Calculated effective electron masses of crystals that contain lithium

The table below lists the effective electron masses of 13 crystals that contain lithium, calculated with r2SCAN+rVV10 in VASP. All calculations use structures relaxed beforehand with r2SCAN. The column of mean atomic mass derives from the chemical formula rather than from the calculations.

```
crystal               electron mass (mₑ)  mean atomic mass (u)
LiSbS3 (R3c)                       0.656                    45
Li2SeO4 (P2_1/c)                   0.718                    22
Li8SeS3O16 (P1)                    1.458                    17
K2LiLuCl6 (R-3m)                   0.606                    47
Cs2LiLuCl6 (R-3m)                  1.441                    66
NaLiBi2Te4 (I-4m2)                 0.067                   120
Li4SeSO8 (P-1)                     0.999                    19
Li2TiWO6 (P4/mmm)                  0.284                    34
Rb3LiO2 (Pn-3m)                    0.398                    49
LiInSeS (I2_12_12_1)               0.277                    58
K3LiO2 (Pn-3m)                     0.438                    26
LiBiTe2 (I4_1/amd)                 0.064                   118
Li8Se3SO16 (P1)                    0.820                    21
```

Among these crystals, the largest effective electron mass belongs to Li8SeS3O16, at 1.458 mₑ, and the smallest to LiBiTe2, at 0.064 mₑ. On the whole, the mean atomic mass runs against the effective electron mass, with a larger effective electron mass usually accompanied by a lower mean atomic mass. Compared with K3LiO2, Cs2LiLuCl6 has the larger effective electron mass (1.441 mₑ against 0.438 mₑ), but its mean atomic mass, 66 u, is higher than the 26 u of K3LiO2. Although the effective electron mass of Li8SeS3O16 (1.458 mₑ) is close to that of Cs2LiLuCl6 (1.441 mₑ), their mean atomic mass differs clearly, at 17 u and 66 u.